All values in the table were calculated with r2SCAN using GPAW. They cover the electron affinity, band gap and surface energy of 14 films with (010) faces that contain arsenic.

| crystal | crystal structure | film | electron affinity (eV) | band gap (eV) | surface energy (J/m²) |
|---|---|---|---|---|---|
| Al3As2P(010) | Imm2 | 11.9 Å | 4.24 | 1.5 | 0.86 |
| Al6SbAs3P2(010) | Cm | 6.1 Å | 4.34 | 1.2 | 0.83 |
| Ga3As2P(010) | Imm2 | 5.9 Å | 4.80 | 0.7 | 0.78 |
| ZnSiAsP(010) | Cc | 3.9 Å | 4.32 | 1.5 | 0.69 |
| Al2AsN(010) | Cm | 5.4 Å | 3.41 | 1.5 | 0.68 |
| AlIn2As3(010) | Imm2 | 6.3 Å | 4.41 | 0.8 | 0.67 |
| Al3Sb2As(010) | Imm2 | 12.7 Å | 4.18 | 1.0 | 0.65 |
| Al2In3As3P2(010) | Cm | 4.1 Å | 3.56 | 2.1 | 0.59 |
| In3SbAsP(010) | Imm2 | 6.6 Å | 4.46 | 0.4 | 0.58 |
| Ga4Sb3As(010) | Cm | 10.6 Å | 4.04 | 0.8 | 0.57 |
| Al4GaSb4As(010) | Cm | 4.3 Å | 3.66 | 1.8 | 0.54 |
| Al2InBi2As(010) | Cm | 6.7 Å | 4.49 | 0.2 | 0.50 |
| GaIn2SbAs2(010) | Cm | 4.3 Å | 3.64 | 1.6 | 0.43 |
| Tl3AsSe2S(010) | Cm | 14.4 Å | 3.48 | 1.3 | 0.24 |

A larger band gap mostly goes with a smaller electron affinity. ZnSiAsP(010) has a larger band gap than Ga4Sb3As(010), 1.5 eV against 0.8 eV, but a larger electron affinity, 4.32 eV against 4.04 eV. This runs against the trend. The electron affinity ranges from 3.41 eV for Al2AsN(010) to 4.80 eV for Ga3As2P(010).